Mean nearest-neighbour distance, Debye temperature and estimated Vickers hardness of crystals of three elements

Below are 9 crystals of three elements. The mean nearest-neighbour distance, Debye temperature and estimated Vickers hardness in the table come from PET-OMat-S calculations run in UPET 0.3.1.

```
crystal,structure,mean nearest-neighbour distance (Å),elastic Debye temperature (K),estimated Vickers hardness (GPa)
In6SbAs5,Cm,2.693,222.1,4
In6SbP5,P3m1,2.601,256.4,4
Si3GeSn4,Cm,2.526,286.3,5
Si8GeSn3,P31m,2.446,378.4,6
AlB3P4,Amm2,2.030,781.4,13
AlIn3N4,P-43m,2.026,460.1,11
Al4PN3,P-43m,2.005,753.3,13
Al5GaN6,P31m,1.906,856.5,18
Si3Ge3N8,C2,1.773,790.0,19
```

The extremes of the Debye temperature are Al5GaN6 at 856.5 K and In6SbAs5 at 222.1 K. There is a tendency for the Debye temperature to be higher where the estimated Vickers hardness is higher. An exception to this is Si3Ge3N8 compared with Al5GaN6. Its estimated Vickers hardness is higher (19 GPa against 18 GPa), and still its Debye temperature (790.0 K) is lower than that of Al5GaN6 (856.5 K).